The following table gives the density, minimum optical phonon frequency and maximum zone-centre phonon frequency without LO shift for 6 crystals that contain germanium. These values come from PET-OMat-S calculations carried out in UPET.

| crystal | structure | density (g/cm³) | min. optical phonon at Γ (cm⁻¹) | max. phonon at Γ, no LO shift (cm⁻¹) |
|---|---|---|---|---|
| Si2Ge | Imma | 3.33 | 102 | 488.8 |
| HfTi3Si3Ge | Pm | 6.27 | 121 | 428.6 |
| Si5GeSn2 | R3m | 3.83 | 33 | 451.8 |
| Ta2GeSnO8 | P-4m2 | 8.24 | -153 | 665.6 |
| HfGeO3 | Amm2 | 7.03 | -217 | 607.7 |
| ZrGeO3 | Amm2 | 4.84 | -225 | 595.4 |

Values of the minimum optical phonon frequency lie between -225 cm⁻¹, for ZrGeO3, and 121 cm⁻¹, for HfTi3Si3Ge. Where the maximum zone-centre phonon frequency without LO shift is higher, the minimum optical phonon frequency is usually lower. The trend does not hold for Ta2GeSnO8 and ZrGeO3. Although the maximum zone-centre phonon frequency without LO shift of Ta2GeSnO8 is higher (665.6 cm⁻¹ compared with 595.4 cm⁻¹), its minimum optical phonon frequency is higher, at -153 cm⁻¹ against -225 cm⁻¹. The 3 crystals that contain oxygen have a mean minimum optical phonon frequency of -198 cm⁻¹, compared with 85 cm⁻¹ for the others. In the table, imaginary phonon frequencies are listed as negative values. Their presence shows that the structure is unstable in the given form.